This table holds calculated band gaps for 9 crystals of space group I-4. The method is r2SCAN+rVV10, and the program is VASP. Before these calculations, the structures had been relaxed with r2SCAN. Mean atomic mass is given for reference. It is determined by the formula, not computed.

| crystal | band gap (eV) | mean atomic mass (u) |
|---|---|---|
| AgSiBO4 | 2.93 | 30.11 |
| AgGeBO4 | 2.15 | 36.47 |
| AgSnBO4 | 1.03 | 43.06 |
| TiSnS4 | 1.28 | 49.14 |
| MgZnSi2As4 | 1.44 | 55.69 |
| AgPbBO4 | 0.00 | 55.70 |
| Ga2CuAuS4 | 0.78 | 66.03 |
| GaCuHg2S4 | 0.16 | 82.84 |
| Cu2HgSnSe4 | 0.00 | 95.28 |

The band gap falls steadily down the group: AgSiBO4 2.93 eV, AgGeBO4 2.15 eV, AgSnBO4 1.03 eV, AgPbBO4 0.00 eV. Crystals with a higher mean atomic mass mostly have a smaller band gap. AgSnBO4 and MgZnSi2As4 are one counterexample. The mean atomic mass of MgZnSi2As4 (55.69 u) is higher than that of AgSnBO4 (43.06 u), but the band gap of MgZnSi2As4 (1.44 eV) is larger than that of AgSnBO4 (1.03 eV). Split the table: 3 crystals contain copper. Their mean band gap is 0.31 eV, against 1.47 eV for the rest. The mean atomic mass of MgZnSi2As4 is 55.69 u, that of AgPbBO4 55.70 u, close to each other. Yet the band gap is 1.44 eV for MgZnSi2As4 and 0.00 eV for AgPbBO4.